**The volume per atom and density of crystals that contain oxygen**

We calculated the volume per atom and density for 12 crystals that contain oxygen with PBE in VASP 6.6.1. The results are given in the table.

| crystal | structure | volume per atom (Å³) | density (g/cm³) |
|---|---|---|---|
| Fe3Co2O5 | R-3m | 9.857 | 6.155 |
| Li2NbV3O8 | R-3m | 10.663 | 4.311 |
| LuGa3O6 | R3 | 10.934 | 7.292 |
| Sc4Al2GaInO12 | R3 | 10.953 | 4.626 |
| ZrHfO4 | I4_1/amd | 11.023 | 8.379 |
| BaSr2Nb3O9 | P4/mmm | 13.623 | 5.975 |
| ReMoO6 | P2_1/m | 13.844 | 5.670 |
| SrZrO3 | Pnma | 14.169 | 5.317 |
| CsLaHf2O6 | P4/mmm | 14.475 | 8.315 |
| HfMoO5 | Pmn2_1 | 14.499 | 5.799 |
| SnO2 | C2/m | 14.594 | 5.716 |
| Ba2SnPbO6 | Fm-3m | 15.499 | 7.463 |

Of all entries, ZrHfO4 had the highest density (8.379 g/cm³) and Li2NbV3O8 the lowest density (4.311 g/cm³). Comparing the columns for density and volume per atom revealed no clear tendency in either direction. Density follows from two quantities: the mean atomic mass and the volume per atom. Dividing the first, in u, by the second, in Å³, and multiplying by 1.6605 gives the density in g/cm³.

Volumes calculated with PBE are usually slightly larger than measured, and the densities are correspondingly slightly too low.